# Table of gap between filled and empty levels and outward shift of the neighbours for point defects in crystals that contain indium

Calculations with PBE+D3(BJ) in VASP yield the gap between filled and empty levels and outward shift of the neighbours of 6 point defects in crystals that contain indium, which the table collects.

| crystal | crystal structure | defect | gap between filled and empty levels (eV) | mean outward shift of neighbours (Å) |
|---|---|---|---|---|
| InSe | P6_3/mmc | Se vacancy, cell of 31 atoms | 0.39 | −0.27 |
| Ga2In2Se3S | R3m | Ga-on-In antisite (site 1 of 2), cell of 32 atoms | 0.45 | −0.14 |
| In4Te2SeS | P3m1 | S-on-Se antisite, cell of 32 atoms | 0.18 | −0.04 |
| In2SeS | P-3m1 | In-on-S antisite, −1.5% biaxial strain in the (0001) plane, cell of 32 atoms | 0.00 | −0.02 |
| InSbTe2Se | R3m | Te-on-In antisite, cell of 35 atoms | 0.00 | 0.08 |
| InS | R3m | In vacancy (site 1 of 2), cell of 27 atoms | 0.00 | 0.28 |

In most cases, where the gap between filled and empty levels is larger, the outward shift of the neighbours is smaller. The tendency does not hold for the Ga-on-In antisite in Ga2In2Se3S and the Se vacancy in InSe. Although the Ga-on-In antisite in Ga2In2Se3S has a larger gap between filled and empty levels (0.45 eV, compared with 0.39 eV), its outward shift of the neighbours is larger: −0.14 Å against −0.27 Å.